Results for crystals of space group Fd-3m: effective electron mass, density, mean nearest-neighbour distance and formation energy

The values in this table were calculated, not taken from elsewhere: effective electron mass, density, mean nearest-neighbour distance and formation energy for 6 crystals of space group Fd-3m, from PBE runs in CP2K.

| crystal | electron mass (mₑ) | density (g/cm³) | mean nearest-neighbour distance (Å) | formation energy (eV/atom) |
|---|---|---|---|---|
| La2Si2O7 | 0.33 | 5.748 | 1.982 | -2.7613 |
| La2Zr2O7 | 0.92 | 5.912 | 2.181 | -3.4781 |
| Ge3N4 | 0.16 | 6.232 | 1.958 | 0.0977 |
| TiO2 | 0.95 | 1.794 | 1.817 | -2.9848 |
| CsAlS2 | 0.29 | 2.800 | 2.715 | -1.1108 |
| Y2Zr2O7 | 0.72 | 5.353 | 2.143 | -3.4803 |

There was a general tendency for a larger effective electron mass to go with a lower formation energy. One exception was TiO2: its effective electron mass was larger than that of Y2Zr2O7 (0.95 mₑ against 0.72 mₑ), yet its formation energy was higher (-2.9848 eV/atom against -3.4803 eV/atom). In terms of effective electron mass, TiO2 was at the top with 0.95 mₑ and Ge3N4 at the bottom with 0.16 mₑ.